We ran PBE calculations in VASP for 12 crystals of space group C2, and the table shows the resulting minimum direct gap, density and mean nearest-neighbour distance.

| crystal | minimum direct gap (eV) | density (g/cm³) | mean nearest-neighbour distance (Å) |
|---|---|---|---|
| MgHfTa2O8 | 3.9 | 8.52 | 1.95 |
| RbTlBi2O4 | 2.1 | 6.91 | 2.28 |
| Te5Se | 0.3 | 5.86 | 2.78 |
| Au2SbAsO8 | 1.9 | 5.59 | 1.86 |
| HfCdSi2O7 | 3.7 | 5.52 | 1.73 |
| Al2Ag2TeSe3 | 1.0 | 4.92 | 2.52 |
| MgHfSi2O7 | 4.8 | 4.78 | 1.72 |
| LaTa2AlS8 | 1.0 | 4.65 | 2.39 |
| MgSc6HfO12 | 4.0 | 3.89 | 2.00 |
| Hf3GeO8 | 4.5 | 3.65 | 1.86 |
| Mg2Cd2P2BrCl | 2.0 | 3.24 | 2.48 |
| Al3As2PO12 | 4.2 | 2.93 | 1.67 |

Among the crystals in the table, MgHfSi2O7 has the largest minimum direct gap at 4.8 eV, and Te5Se has the smallest at 0.3 eV. Crystals with a larger mean nearest-neighbour distance tend to have a smaller minimum direct gap, though not in every case. One exception is MgSc6HfO12. Its mean nearest-neighbour distance is larger than that of Au2SbAsO8 (2.00 Å against 1.86 Å), yet its minimum direct gap is larger (4.0 eV against 1.9 eV). The mean minimum direct gap is 3.6 eV for the 8 crystals that contain oxygen and 1.1 eV for all the others.

With PBE, calculated volumes are usually a bit larger than measured ones, and densities a bit smaller as a result.